## Calculated substitution energy and maximum gap near the Fermi level of point defects in crystals that contain gallium

The table below lists the substitution energy and maximum gap near the Fermi level of 9 point defects in crystals that contain gallium, all calculated with PBE in Quantum ESPRESSO 7.5.

<table>
<tr><th>crystal</th><th>crystal structure</th><th>defect</th><th>substitution energy (eV)</th><th>max. gap near the Fermi level (eV)</th></tr>
<tr><td>Al2GaInN4</td><td>P-42m</td><td>Mg-doped, cell of 32 atoms</td><td>-0.24</td><td>2.02</td></tr>
<tr><td>GaAlN2</td><td>Pmc2_1</td><td>B-doped, cell of 32 atoms</td><td>0.30</td><td>3.00</td></tr>
<tr><td>Al5GaAs3P3</td><td>Cm</td><td>Sb-doped, cell of 24 atoms</td><td>0.84</td><td>1.13</td></tr>
<tr><td>Al3GaAs3P</td><td>R3m</td><td>Zn-doped, cell of 32 atoms</td><td>0.89</td><td>1.28</td></tr>
<tr><td>Ga3As2P</td><td>P3m1</td><td>Ge-doped, +0.5% biaxial strain in the (0001) plane, cell of 24 atoms</td><td>1.32</td><td>0.41</td></tr>
<tr><td>ScGaN2</td><td>R-3m</td><td>Zn-doped, +1% biaxial strain in the (0001) plane, cell of 28 atoms</td><td>1.45</td><td>1.60</td></tr>
<tr><td>GaP</td><td>I-4m2</td><td>Ge-doped, +2.4% biaxial strain in the (001) plane, cell of 32 atoms</td><td>1.51</td><td>1.02</td></tr>
<tr><td>Sc2GaInO6</td><td>Cm</td><td>Cl-doped, cell of 30 atoms</td><td>2.98</td><td>2.45</td></tr>
<tr><td>MgAlGaO4</td><td>Imma</td><td>Bi-doped, cell of 28 atoms</td><td>7.15</td><td>2.17</td></tr>
</table>

The substitution energy does not follow the maximum gap near the Fermi level in any obvious way here. Of the crystals listed, 4 contain phosphorus. Their mean maximum gap near the Fermi level is 0.96 eV, against 2.25 eV for the others. All defects are taken as neutral, with energies referred to atoms exchanged with the pure elements.